### Results for crystals of space group P3m1: formation energy and volume per atom

This entry records the formation energy and volume per atom of 8 crystals of space group P3m1. The values came from LDA calculations run in Quantum ESPRESSO.

| crystal | formation energy (eV/atom) | volume per atom (Å³) |
|---|---|---|
| MoSi2C3 | 0.11 | 10.9 |
| Si3PbC4 | 0.35 | 11.8 |
| TiNb2SiC4 | 0.03 | 12.4 |
| TaCrWC | 0.05 | 12.5 |
| SrZn2AsP | -0.69 | 20.1 |
| Ga3SbAsP | -0.23 | 23.0 |
| Al3Ga3Sb5P | -0.16 | 26.5 |
| In6As5P | -0.20 | 26.9 |

A larger volume per atom tended to go with a lower formation energy in this table. Al3Ga3Sb5P and SrZn2AsP were one exception. Although Al3Ga3Sb5P had the larger volume per atom (26.5 Å³, against 20.1 Å³ for SrZn2AsP), its formation energy of -0.16 eV/atom was higher than the -0.69 eV/atom of SrZn2AsP. Averaged over the 4 crystals that contain carbon, the formation energy was 0.14 eV/atom, against -0.32 eV/atom for the rest.

With LDA, calculated volumes usually came out a little small and the densities correspondingly a little high.